## Crystals that contain chromium and their calculated mean nearest-neighbour distance and formation energy

For 13 crystals that contain chromium, the table reports mean nearest-neighbour distance and formation energy as obtained from calculations with PBEsol. These calculations were carried out in VASP.

| crystal | structure | mean nearest-neighbour distance (Å) | formation energy (eV/atom) |
|---|---|---|---|
| CrN | rock salt | 2.026 | -0.4986 |
| NaCr3N | P-4m2 | 2.139 | 0.3374 |
| MgCrN2 | P6_3/mmc | 2.016 | -0.9001 |
| Cr3Mo4N7 | C2/m | 2.053 | -0.4648 |
| CrSb | zinc blende | 2.610 | 0.7696 |
| TiNb5CrWC4 | Pm | 2.104 | -0.4696 |
| Cr2Ga | I4/mmm | 2.438 | -0.0648 |
| CrSi2 | fluorite | 2.423 | 0.1401 |
| CrMo7N8 | Pmm2 | 2.115 | -0.6302 |
| La2CrNiO6 | R-3 | 2.016 | -2.5880 |
| CrFe | P4/nmm | 2.419 | 0.0795 |
| CrAl2FeCo4 | R-3m | 2.433 | -0.2911 |
| Cr3B4 | Immm | 1.912 | -0.5133 |

CrSb shows the highest formation energy in the table, with 0.7696 eV/atom. La2CrNiO6 lies at the other end, with -2.5880 eV/atom. Where the mean nearest-neighbour distance is larger, the formation energy is usually higher as well. The trend does not hold for Cr2Ga relative to NaCr3N. The mean nearest-neighbour distance is larger for Cr2Ga (2.438 Å) than for NaCr3N (2.139 Å). The formation energy of Cr2Ga (-0.0648 eV/atom) is nonetheless lower than that of NaCr3N (0.3374 eV/atom). The mean nearest-neighbour distance is almost identical for CrN (2.026 Å) and La2CrNiO6 (2.016 Å). The formation energy, by contrast, is -0.4986 eV/atom for CrN and -2.5880 eV/atom for La2CrNiO6.